### Crystals that contain niobium and their calculated formation energy, density and volume per atom

The table lists the formation energy, density and volume per atom of 15 crystals that contain niobium, as calculated with WC in GPAW. Mean atomic masses are obtained from the formulas alone and were not calculated.

| crystal | structure | formation energy (eV/atom) | density (g/cm³) | volume per atom (Å³) | mean atomic mass (u) |
|---|---|---|---|---|---|
| NbAl5 | P6_322 | -0.2104 | 3.92 | 16.100 | 38.0 |
| NaNbO3 | R3c | -2.5905 | 4.56 | 11.931 | 32.8 |
| KNbO3 | P4mm | -2.6238 | 4.67 | 12.789 | 36.0 |
| Na2TaNbO6 | R3 | -2.6363 | 5.79 | 11.919 | 41.6 |
| K2TaNbO6 | P4/mmm | -2.6702 | 5.87 | 12.664 | 44.8 |
| Ti2NbC3 | P-3m1 | -0.8496 | 6.02 | 10.324 | 37.4 |
| TiNb | Cmmm | 0.0332 | 6.90 | 16.943 | 70.4 |
| Nb2VC3 | P-3m1 | -0.5647 | 7.32 | 10.315 | 45.5 |
| HfTiNb2Ge8 | C222 | -0.4679 | 8.48 | 16.210 | 82.8 |
| NbMoGe4 | P4/mmm | -0.3002 | 8.58 | 15.466 | 79.9 |
| NbCu | CsCl type | 0.1858 | 8.78 | 14.802 | 78.2 |
| NbCo2Ni | P4/mmm | -0.2580 | 9.51 | 11.757 | 67.4 |
| NbCo2Ru | P4/mmm | -0.1864 | 10.29 | 12.586 | 78.0 |
| Ta2NbCN2 | P-6m2 | -1.0000 | 12.60 | 10.869 | 82.5 |
| NbW | R-3m | 0.3628 | 13.50 | 17.022 | 138.4 |

The highest density in the table is found for NbW (13.50 g/cm³), the lowest for NbAl5 (3.92 g/cm³). Crystals with a higher density tend to have a higher mean atomic mass as well. This tendency is not followed by NbCo2Ru and HfTiNb2Ge8. Although NbCo2Ru has the higher density (10.29 g/cm³ against 8.48 g/cm³), its mean atomic mass is lower (78.0 u against 82.8 u). Density is given by the mean atomic mass divided by the volume per atom. For HfTiNb2Ge8, the heavier atoms are more than offset by a volume per atom of 16.210 Å³, against 12.586 Å³ for NbCo2Ru, so HfTiNb2Ge8 is less dense than NbCo2Ru. The tendency is likewise not followed by KNbO3 and NbAl5. The higher density is found for KNbO3 (4.67 g/cm³, compared with 3.92 g/cm³ for NbAl5), while the mean atomic mass of KNbO3, 36.0 u, is lower than that of NbAl5, 38.0 u. Although the atoms of NbAl5 are heavier on average than those of KNbO3, the density of NbAl5 is lower. More room is taken up per atom in NbAl5, 16.100 Å³ compared with 12.789 Å³, and density is the mean atomic mass divided by the volume per atom. When the 4 crystals that contain oxygen are taken separately, their mean density is 5.22 g/cm³, against 8.72 g/cm³ for all others.